## Young's modulus and elastic constant C33 for a set of crystals of space group P4/mmm

The table lists the Young's modulus and elastic constant C33 of 18 crystals of space group P4/mmm, calculated with PET-MAD-S 1.6 in UPET 0.3.1.

```
crystal     Young's modulus (GPa)  C33 (GPa)
YInN2                      263.19        298
CsWN2F                     268.67        185
NbAl2Ir                    150.95        246
CsGeI2F                     36.88         73
ZnPt                       173.80        189
W3MoS12                     91.70        240
TiTaNbAl5                  135.69        188
In2BrF                      12.50         45
BaSrLi2Cl6                  57.32         76
In2CN                      211.14        251
TiNbRu2                    214.30        297
GaInS2                      75.13        112
Cs2GeSnI6                   23.75         39
NaAgICl                     32.74         47
ZrTiN2                     357.82        526
CuPbPF                      75.20        307
TaAl6Cu                    139.65        173
Cs5ICl4                     16.07         28
```

Of all entries, ZrTiN2 has the highest elastic constant C33 (526 GPa) and Cs5ICl4 the lowest (28 GPa). Young's modulus and elastic constant C33 tend to rise together, with a higher Young's modulus mostly paired with a higher elastic constant C33. Compare CsWN2F with CuPbPF: Young's modulus 268.67 GPa against 75.20 GPa, elastic constant C33 185 GPa against 307 GPa. The Young's modulus of CsWN2F is higher, and still its elastic constant C33 is lower. For the 3 crystals that contain titanium, the mean elastic constant C33 is 337 GPa. For the rest it is 154 GPa.